The values below are calculated, not measured. They give the minimum direct gaps of 10 crystals that contain oxygen, from revPBE runs in ABINIT 10.8.3. The structures used here come from an earlier relaxation with PBE. The calculations do not give the mean atomic mass. We obtain it from the formula.

```json
[
  {"crystal": "WO3", "structure": "P6/mmm", "mean atomic mass (u)": 57.96, "minimum direct gap (eV)": 1.363},
  {"crystal": "HfGeO4", "structure": "P-4m2", "mean atomic mass (u)": 52.52, "minimum direct gap (eV)": 1.129},
  {"crystal": "SrTi2SnO6", "structure": "Fm-3m", "mean atomic mass (u)": 39.81, "minimum direct gap (eV)": 1.666},
  {"crystal": "HfTi2GeO8", "structure": "Cm", "mean atomic mass (u)": 39.57, "minimum direct gap (eV)": 2.587},
  {"crystal": "ScGa2InO6", "structure": "R3", "mean atomic mass (u)": 39.52, "minimum direct gap (eV)": 2.857},
  {"crystal": "MgZn2O3", "structure": "Cm", "mean atomic mass (u)": 33.84, "minimum direct gap (eV)": 1.494},
  {"crystal": "Mg2GeSnO6", "structure": "R3", "mean atomic mass (u)": 33.59, "minimum direct gap (eV)": 3.227},
  {"crystal": "MgZnO2", "structure": "R-3m", "mean atomic mass (u)": 30.42, "minimum direct gap (eV)": 2.901},
  {"crystal": "GaPO4", "structure": "I-4", "mean atomic mass (u)": 27.45, "minimum direct gap (eV)": 5.067},
  {"crystal": "AlPO4", "structure": "I-4", "mean atomic mass (u)": 20.33, "minimum direct gap (eV)": 5.918}
]
```

In most cases, a crystal with a higher mean atomic mass has a smaller minimum direct gap. This is a tendency, not a law. Compare HfTi2GeO8 and MgZn2O3: mean atomic mass 39.57 u and 33.84 u, minimum direct gap 2.587 eV and 1.494 eV. Here the crystal with the higher mean atomic mass has the larger minimum direct gap, against the trend. Of all crystals here, AlPO4 has the largest minimum direct gap. Its value is 5.918 eV. The smallest minimum direct gap belongs to HfGeO4, with 1.129 eV.